Calculated lattice parameter c and density for crystals of space group P-4m2 that contain silicon

Calculations with rSCAN in VASP provide the lattice parameter c and density of 6 crystals of space group P-4m2 that contain silicon, which are given in the table below.

```
crystal     c (Å)  density (g/cm³)
SiC3         4.08            3.345
TiSiC2       4.61            3.545
SiGe2Sn      5.87            4.875
SiSnC2       4.73            5.495
SiGe2Pb      6.04            6.031
NiPdPt2Si2   5.69           11.543
```

The lattice parameter c is largest for SiGe2Pb, at 6.04 Å, and smallest for SiC3, at 4.08 Å. In general, a larger lattice parameter c goes together with a higher density. Compare SiGe2Sn with SiSnC2. The lattice parameter c is larger for SiGe2Sn (5.87 Å, against 4.73 Å), while the density of SiGe2Sn is lower (4.875 g/cm³, against 5.495 g/cm³). A mean lattice parameter c of 4.47 Å is found for the 3 crystals that contain carbon, compared with 5.87 Å for the rest.